We report the minimum direct gap, electron affinity and ionisation energy of 16 films that contain cadmium. Every value results from a calculation with LDA in CP2K 2026.2. The crystal structures come from a prior relaxation with r2SCAN.

```
crystal           crystal structure    film  minimum direct gap (eV)  electron affinity (eV)  ionisation energy (eV)
NaCdSb(010)                    Pnma   4.7 Å                      0.6                    3.43                   4.063
Na4ZnCdS4(001)                 I222   5.4 Å                      2.0                    2.97                   4.903
CdPbTeSe(11-20)                 R3m   6.4 Å                      1.7                    3.60                   5.139
Ga4CdAs4S(11-20)                R3m   8.0 Å                      1.3                    3.98                   5.236
CdPbSeS(11-20)                  R3m   4.0 Å                      2.1                    3.71                   5.319
Cd3Te2Se(010)                  Imm2  20.2 Å                      0.8                    4.67                   5.427
Cd2HgTe2S(010)                 Imm2   4.5 Å                      1.1                    4.36                   5.506
Zn2CdSe3(11-20)                P3m1   6.1 Å                      1.7                    4.10                   5.776
ZnCd2Se2S(100)                I-4m2   8.4 Å                      1.4                    4.40                   5.814
Zn2CdSeS2(100)                I-4m2   9.9 Å                      1.6                    4.27                   5.836
Zn2CdS3(110)                 Cmc2_1  17.5 Å                      1.8                    4.29                   6.046
Cd2SeS(11-20)                  P3m1   8.4 Å                      1.6                    4.49                   6.082
CdAg2SiS4(100)                I-42m  11.0 Å                      1.2                    5.20                   6.224
CdBiS2Br(010)                  C2/m   8.0 Å                      1.7                    4.59                   6.266
MgCdS2(11-20)                  P3m1   6.1 Å                      2.4                    3.92                   6.320
CdHClO(11-20)                P6_3mc   7.3 Å                      2.8                    4.55                   7.380
```

The ionisation energy and the electron affinity follow a common trend: where the ionisation energy is higher, the electron affinity is usually larger too. Compared with Cd3Te2Se(010), MgCdS2(11-20) has a higher ionisation energy (6.320 eV against 5.427 eV), yet a smaller electron affinity (3.92 eV against 4.67 eV), contrary to the trend.

The electron affinity separates CdAg2SiS4(100) (5.20 eV) from MgCdS2(11-20) (3.92 eV), even though their ionisation energy nearly matches (6.224 eV and 6.320 eV). With 7.380 eV, CdHClO(11-20) reaches the highest ionisation energy of the set. NaCdSb(010) marks the other end with 4.063 eV.